**Volume per atom, band gap and effective electron mass for a set of crystals of space group P1 that contain arsenic**

The following values of the volume per atom, band gap and effective electron mass refer to 20 crystals of space group P1 that contain arsenic and were obtained from PBEsol calculations performed with VASP 6.6.1.

| crystal | volume per atom (Å³) | band gap (eV) | electron mass (mₑ) |
|---|---|---|---|
| Al10Sb5As4P | 25.64 | 1.0 | 0.34 |
| KCrSbAsS7 | 24.81 | 0.4 | 0.64 |
| AlGa2In2As5 | 24.77 | 0.4 | 0.02 |
| AlGa7In4As6P6 | 23.07 | 0.3 | 0.07 |
| Si3GeAs4SeO | 23.06 | 0.4 | 0.55 |
| Mg3ZnSi4As8 | 22.97 | 1.1 | 0.15 |
| Cd4Si3GeAs4P4 | 22.61 | 0.9 | 0.09 |
| Al3Ga2InAs3P3 | 22.34 | 1.1 | 0.11 |
| Ga4InAs2P3 | 22.06 | 1.0 | 0.06 |
| AlGa6InAs4P4 | 22.02 | 1.0 | 0.07 |
| AlGa2As2P | 21.88 | 1.2 | 0.10 |
| CdAg2HgAs2S6 | 21.45 | 1.2 | 0.50 |
| ZnAg2HgAs2S6 | 20.86 | 1.4 | 0.57 |
| SiGe3As4O2 | 20.66 | 0.5 | 0.28 |
| Ga6As3PN2 | 17.69 | 0.9 | 0.09 |
| Al2Ga3InAs2N4 | 14.73 | 1.2 | 0.12 |
| BaSrCd2As4O14 | 14.19 | 2.5 | 0.37 |
| Ta2SbAsO8 | 13.01 | 2.3 | 1.53 |
| Nb2SbAsO8 | 12.95 | 1.8 | 1.40 |
| Si2AsP3O14 | 9.81 | 3.8 | 0.73 |

A tendency can be seen for the volume per atom to be smaller in those crystals whose band gap is larger. An exception is Mg3ZnSi4As8 compared with SiGe3As4O2: its band gap is larger, 1.1 eV against 0.5 eV, yet its volume per atom, 22.97 Å³, is larger than the 20.66 Å³ of SiGe3As4O2. Separating the 6 crystals that contain oxygen from the others gives mean volume per atom values of 15.61 Å³ and 21.92 Å³ respectively.